### Table of volume per atom, density and formation energy for crystals of space group P3m1 that contain nitrogen

The table below lists the volume per atom, density and formation energy of 13 crystals of space group P3m1 that contain nitrogen, as calculated with rVV10 in the unnamed code. The mean atomic mass in the table is not a calculated result but follows from the chemical formula.

\begin{tabular}{lrrrr}
\hline
crystal & mean atomic mass (u) & volume per atom (Å³) & density (g/cm³) & formation energy (eV/atom) \\
\hline
Ga3Sb2As3N4 & 61 & 18.2 & 5.6 & 0.0847 \\
InB5SbN5 & 30 & 9.4 & 5.3 & -0.1079 \\
Sc4In2Sb3N3 & 68 & 22.3 & 5.1 & -0.6166 \\
Al3Ga3Sb2N4 & 49 & 16.4 & 5.0 & -0.3794 \\
In2NCl & 70 & 24.2 & 4.8 & -0.1911 \\
Sc5InSbN5 & 44 & 17.0 & 4.3 & -1.2825 \\
AlB5Sb2N4 & 32 & 12.8 & 4.1 & 0.3999 \\
Ga2NCl & 47 & 20.0 & 3.9 & -0.4154 \\
Al5GaAsN5 & 29 & 13.1 & 3.7 & -1.0361 \\
Al5BAsN5 & 24 & 12.0 & 3.3 & -0.9589 \\
Ga3B5P2N6 & 26 & 13.8 & 3.1 & 0.1481 \\
GaB5PN5 & 19 & 10.3 & 3.0 & -0.3950 \\
Al2NCl & 26 & 18.7 & 2.3 & -0.8082 \\
\hline
\end{tabular}

The mean atomic masses roughly follow the volumes per atom, with the higher mean atomic masses found mostly among the crystals of larger volume per atom. A counterexample is Al2NCl, whose volume per atom (18.7 Å³) is larger than that of AlB5Sb2N4 (12.8 Å³) but whose mean atomic mass (26 u) is lower than the value for AlB5Sb2N4 (32 u). Descending the group for the exchanged element (Al2NCl 18.7 Å³, Ga2NCl 20.0 Å³, In2NCl 24.2 Å³), each step raises the volume per atom. For the subset of 5 crystals that contain boron, the average volume per atom amounts to 11.7 Å³, whereas the other crystals average 18.7 Å³. Of the crystals listed, In2NCl has the largest volume per atom, 24.2 Å³, and InB5SbN5 has the smallest volume per atom, 9.4 Å³. Calculations of this kind do not show whether all of these crystals can be made, and some of them exist only on paper.